Calculated volume per atom and density of crystals of space group R-3m that contain oxygen

We report the volume per atom and density of 12 crystals of space group R-3m that contain oxygen, calculated at the PET-OMat-S level with UPET. Mean atomic masses follow directly from the chemical formulae and were not computed.

\begin{tabular}{lrrr}
\hline
crystal & volume per atom (Å³) & mean atomic mass (u) & density (g/cm³) \\
\hline
LaAgO2 & 19.69 & 69.69 & 5.878 \\
BaSrO2 & 19.81 & 64.24 & 5.386 \\
BaMnO2 & 16.08 & 56.07 & 5.790 \\
HfNbO4 & 10.79 & 55.90 & 8.604 \\
InCuO2 & 14.24 & 52.59 & 6.132 \\
MgPd4O8 & 12.93 & 44.46 & 5.708 \\
GaCuO2 & 11.38 & 41.32 & 6.027 \\
Fe2Ni3O5 & 9.88 & 36.78 & 6.182 \\
TiCuO2 & 11.51 & 35.85 & 5.170 \\
NaGaO2 & 10.72 & 31.18 & 4.828 \\
AlCuO2 & 10.20 & 30.63 & 4.988 \\
Li3Ni3AgO8 & 9.80 & 28.85 & 4.889 \\
\hline
\end{tabular}

We find the smallest volume per atom for Li3Ni3AgO8, 9.80 Å³, and the largest for BaSrO2, 19.81 Å³. Crystals with a higher mean atomic mass tend to have a larger volume per atom as well. Compared with MgPd4O8, HfNbO4 has a higher mean atomic mass (55.90 u versus 44.46 u) and yet a smaller volume per atom (10.79 Å³ versus 12.93 Å³). Despite similar mean atomic masses, 56.07 u for BaMnO2 and 55.90 u for HfNbO4, their volumes per atom differ clearly: 16.08 Å³ against 10.79 Å³. Volume per atom increases monotonically along AlCuO2 10.20 Å³, GaCuO2 11.38 Å³, InCuO2 14.24 Å³, where a single element moves down its group.